# Table of effective electron mass, formation energy and band gap for crystals of space group Cm

Ran 11 crystals of space group Cm in VASP 6.6.1 with PBEsol. The table lists the resulting effective electron mass, formation energy and band gap.

| crystal | electron mass (mₑ) | formation energy (eV/atom) | band gap (eV) |
|---|---|---|---|
| YGaIn4N6 | 0.11 | -0.37 | 0.64 |
| Sc2In2BN5 | 0.24 | -0.70 | 0.74 |
| BaSrSb2O6 | 0.31 | -2.15 | 0.80 |
| Ag10P2S8I3Cl | 0.18 | -0.24 | 0.99 |
| Ag10P2S8ICl3 | 0.21 | -0.28 | 1.23 |
| Ba4Y2ScInSe10 | 0.43 | -1.79 | 1.35 |
| Y2GaN3 | 0.27 | -1.19 | 1.66 |
| MgZn2Be2O5 | 0.35 | -2.18 | 2.27 |
| SrHfNb2O8 | 1.48 | -3.03 | 2.82 |
| La3YO6 | 1.19 | -3.54 | 3.84 |
| Lu2HfSiO7 | 0.44 | -3.40 | 4.33 |

Formation energy and effective electron mass tend to move in opposite directions here. There are exceptions. One case that does not fit: Ag10P2S8I3Cl against YGaIn4N6. The formation energy of Ag10P2S8I3Cl is higher (-0.24 eV/atom against -0.37 eV/atom). Its effective electron mass is larger (0.18 mₑ against 0.11 mₑ). Of these crystals, 5 contain oxygen. Their effective electron masses average 0.75 mₑ, against 0.24 mₑ for the others. Effective electron mass runs from 0.11 mₑ for YGaIn4N6 up to 1.48 mₑ for SrHfNb2O8.